### Calculated Poisson's ratio, density and longitudinal speed of sound for crystals of two elements

The table below lists the Poisson's ratio, density and longitudinal speed of sound of 11 crystals of two elements, all of which I calculated with WC in SIESTA.

<table>
<tr><th>crystal</th><th>structure</th><th>Poisson's ratio</th><th>density (g/cm³)</th><th>longitudinal speed of sound (km/s)</th></tr>
<tr><td>FeAu3</td><td>Cu3Au type</td><td>0.474</td><td>16.6</td><td>3.3</td></tr>
<tr><td>NiAu3</td><td>Cu3Au type</td><td>0.421</td><td>17.4</td><td>3.7</td></tr>
<tr><td>NiO</td><td>P4_2/mmc</td><td>0.400</td><td>6.5</td><td>6.4</td></tr>
<tr><td>CdTe</td><td>zinc blende</td><td>0.367</td><td>5.8</td><td>3.3</td></tr>
<tr><td>CuSn4</td><td>Ccce</td><td>0.361</td><td>7.5</td><td>3.4</td></tr>
<tr><td>InPt3</td><td>Cu3Au type</td><td>0.353</td><td>18.0</td><td>4.2</td></tr>
<tr><td>FeRh</td><td>CsCl type</td><td>0.327</td><td>10.0</td><td>5.8</td></tr>
<tr><td>LiPd</td><td>WC type</td><td>0.322</td><td>6.9</td><td>4.5</td></tr>
<tr><td>SrSe2</td><td>I4/mcm</td><td>0.269</td><td>5.0</td><td>4.0</td></tr>
<tr><td>GeSn</td><td>zinc blende</td><td>0.256</td><td>5.4</td><td>4.1</td></tr>
<tr><td>KH</td><td>rock salt</td><td>0.200</td><td>1.5</td><td>4.4</td></tr>
</table>

I find the highest density for InPt3 and the lowest for KH, at 18.0 g/cm³ and 1.5 g/cm³ respectively. On the whole, the density is higher where the Poisson's ratio is higher. NiO has a higher Poisson's ratio than InPt3 (0.400 against 0.353), yet its density is lower: 6.5 g/cm³ against 18.0 g/cm³.